Calculated with PBE in CP2K 2026.2, the minimum direct gaps of 8 crystals of space group Pmn2_1 are collected in the table below. Before these calculations, all structures were relaxed using rev-vdW-DF2. Mean atomic masses were derived from the formulas, not obtained from the calculations.

| crystal | mean atomic mass (u) | minimum direct gap (eV) |
|---|---|---|
| GeSnO2 | 55.83 | 2.13 |
| GeSnS2 | 63.86 | 1.17 |
| GeSnSe2 | 87.32 | 0.81 |
| SnPbO2 | 89.48 | 1.67 |
| PbSnS2 | 97.51 | 1.00 |
| Sn2AsBr | 98.06 | 0.83 |
| SnPbSe2 | 120.96 | 0.65 |
| SnPbTe2 | 145.28 | 0.32 |

By and large, minimum direct gap decreases as mean atomic mass increases across these crystals. Against the tendency, PbSnS2 shows a higher mean atomic mass than GeSnSe2 (97.51 u vs. 87.32 u), while its minimum direct gap is larger (1.00 eV vs. 0.81 eV).